### Degree of spin polarisation near the Fermi level, volume per atom and maximum atomic spin moment of selected crystals of four elements

The table lists the degree of spin polarisation near the Fermi level, volume per atom and maximum atomic spin moment of 6 crystals of four elements, calculated with PBEsol in GPAW.

```
crystal,structure,degree of spin polarisation (%),volume per atom (Å³),max. spin moment of an atom (μB)
Ti4MoAs4C,P3m1,3,14.929,0.33
Fe2Ni2PdPt3,Pmmm,54,13.190,3.09
CoNiCuPt,Pmmm,66,12.010,1.80
Ba2CaIrO6,Fm-3m,26,14.418,1.28
CsTiSeO,Pmm2,81,26.151,0.64
NbV2MoS6,R3,17,16.061,0.42
```

- Where the maximum atomic spin moment is larger, the volume per atom is mostly smaller.
- CsTiSeO and Ti4MoAs4C go against this: CsTiSeO has the larger maximum atomic spin moment (0.64 μB against 0.33 μB), yet its volume per atom is larger (26.151 Å³ against 14.929 Å³).
- At 26.151 Å³, the volume per atom of CsTiSeO is the largest in the table. That of CoNiCuPt, 12.010 Å³, is the smallest.